The table below lists the band gaps of 8 crystals of space group I-42d, calculated with PBE+D3(BJ) in GPAW 26.7.0. The structures used here come from an earlier relaxation with PBEsol, a different method. Mean atomic masses were taken from the formulas, not from the calculations.

| crystal | mean atomic mass (u) | band gap (eV) |
|---|---|---|
| ZnSiP2 | 38.9 | 1.33 |
| ZnGeAs2 | 72.0 | 0.22 |
| AlCuTe2 | 86.4 | 1.21 |
| ZnBeO2 | 26.6 | 2.80 |
| Zn2GeO4 | 38.2 | 2.05 |
| GaCuSe2 | 72.8 | 0.22 |
| ZnSiBi2 | 127.9 | 0.00 |
| ZnSnAs2 | 83.5 | 0.00 |

Compare the mean atomic mass and band gap columns: a higher mean atomic mass tends to go with a smaller band gap. Not every pair follows this. For AlCuTe2 and ZnGeAs2 the mean atomic mass is 86.4 u and 72.0 u, and the band gap is 1.21 eV and 0.22 eV, so AlCuTe2 has the higher mean atomic mass but the larger band gap.